Crystals of space group P4/mmm: band gaps

We calculated the band gaps for 10 crystals of space group P4/mmm using optB88-vdW in CP2K, and the results are gathered in the table. Be aware that the structures were not relaxed with the same method. The relaxation was done earlier with PBEsol. Keep in mind that the mean atomic mass is simply worked out from the formula and is not an output of the calculations.

```
crystal	mean atomic mass (u)	band gap (eV)
Na4SeS	33.83	2.25
ZrHfC2	73.43	0.00
LiAgCl2	46.43	2.14
ZrTaPC	78.79	0.00
Sc2SeS	50.24	0.00
GaAuTeSe	118.32	0.00
ZrPbSeO2	81.88	1.07
Zr2Ta2PC2N	76.67	0.00
LiAuCl2	68.70	0.40
LiCuCl2	35.35	1.37
```

Consider LiCuCl2 1.37 eV, LiAgCl2 2.14 eV, LiAuCl2 0.40 eV. Only one element differs between neighbours, moving down a group, and the band gap changes direction along the way. The band gap mostly runs against the mean atomic mass. Crystals whose mean atomic mass is higher generally show a smaller band gap. The trend does not hold for ZrPbSeO2 compared with Sc2SeS. Although ZrPbSeO2 has the higher mean atomic mass, 81.88 u against 50.24 u, its band gap of 1.07 eV is larger than the 0.00 eV of Sc2SeS. Averaged over the 3 crystals that contain carbon, the band gap is 0.00 eV, compared with 1.03 eV for the rest.